Unnamed-code calculations with r2SCAN supplied the mean nearest-neighbour distance, maximum zone-centre phonon frequency without LO shift and minimum optical phonon frequency of the 7 crystals that contain silicon tabulated below.

| crystal | structure | mean nearest-neighbour distance (Å) | max. phonon at Γ, no LO shift (cm⁻¹) | min. optical phonon at Γ (cm⁻¹) |
|---|---|---|---|---|
| HfSiSe | P4/nmm | 2.6830 | 341.5 | 89.3 |
| Ag2SiTe3 | Cmc2_1 | 2.5960 | 366.2 | 23.8 |
| Si7Sn | Amm2 | 2.3828 | 494.2 | 69.6 |
| Si5Ge3 | Cm | 2.3758 | 495.6 | 87.1 |
| HfSiSe4 | I4_1/amd | 2.3487 | 470.0 | -37.9 |
| Be2SiSnP4 | I-4 | 2.2299 | 598.2 | 139.6 |
| SiPbC2 | P3m1 | 1.9742 | 805.2 | 143.5 |

The mean nearest-neighbour distance ranges from 1.9742 Å for SiPbC2 to 2.6830 Å for HfSiSe. The maximum zone-centre phonon frequency without LO shift and the mean nearest-neighbour distance mostly move in opposite directions in this table. Compared with HfSiSe4, Si7Sn has a higher maximum zone-centre phonon frequency without LO shift, 494.2 cm⁻¹ against 470.0 cm⁻¹. Even so, its mean nearest-neighbour distance of 2.3828 Å is larger than that of HfSiSe4, 2.3487 Å.

By convention, imaginary phonon frequencies are listed in the table as negative numbers. Any such value indicates that the structure is unstable in this form.